Lattice parameter c and band gap across a set of crystals of space group I-42m that contain oxygen

Calculated with PBE in the unnamed code, the lattice parameter c and band gap of 7 crystals of space group I-42m that contain oxygen are collected in the table below.

| crystal | c (Å) | band gap (eV) |
|---|---|---|
| Hf3NbO8 | 10.472 | 0.0 |
| GeSn3O8 | 10.861 | 0.7 |
| Zr2TiSnO8 | 10.605 | 2.1 |
| SrNb2PbO6 | 8.169 | 0.0 |
| SrCaRu2O6 | 7.995 | 0.0 |
| Zr3HfO8 | 10.556 | 4.2 |
| LaLuAl2O6 | 7.578 | 3.9 |

No clear link between the lattice parameter c and the band gap appears among these crystals. Consider Hf3NbO8 and Zr3HfO8: the lattice parameters c are nearly equal, 10.472 Å and 10.556 Å, but the band gaps are 0.0 eV and 4.2 eV.